# Table of calculated density, elastic constant C11 and bulk modulus: crystals of three elements

The table lists the density, elastic constant C11 and bulk modulus of 12 crystals of three elements, calculated with PET-OMAD-S in UPET.

| crystal | density (g/cm³) | C11 (GPa) | bulk modulus (GPa) |
|---|---|---|---|
| Ta2CuRu (I4/mmm) | 14.57 | 246 | 215.9 |
| TaNb2Ru3 (P4/mmm) | 11.97 | 346 | 239.7 |
| TiMoN2 (P6_3/mmc) | 7.43 | 534 | 305.1 |
| VRuSi (half-Heusler) | 6.63 | 242 | 201.6 |
| TiNbC2 (P4/mmm) | 6.52 | 465 | 256.2 |
| AlIn2As3 (P-3m1) | 6.33 | 107 | 69.0 |
| CaPd2Si2 (I4/mmm) | 6.04 | 159 | 108.8 |
| B3SbAs2 (I-4m2) | 5.63 | 250 | 120.3 |
| ZnGa2Se4 (I-4) | 5.25 | 60 | 40.7 |
| Ti2NbAl5 (P4/mmm) | 4.26 | 172 | 107.4 |
| BaMgAl3 (I-4m2) | 3.29 | 77 | 45.3 |
| Al2AsP (R3m) | 3.07 | 137 | 75.9 |

The highest bulk modulus belongs to TiMoN2 (305.1 GPa), the lowest to ZnGa2Se4 (40.7 GPa). The table shows a tendency for the elastic constant C11 to increase along with the bulk modulus.

Ta2CuRu departs from this tendency: its bulk modulus is higher than that of B3SbAs2 (215.9 GPa against 120.3 GPa), yet its elastic constant C11 is lower (246 GPa against 250 GPa). Averaged over the 4 crystals that contain aluminium, the bulk modulus is 74.4 GPa, compared with 186.0 GPa for the rest.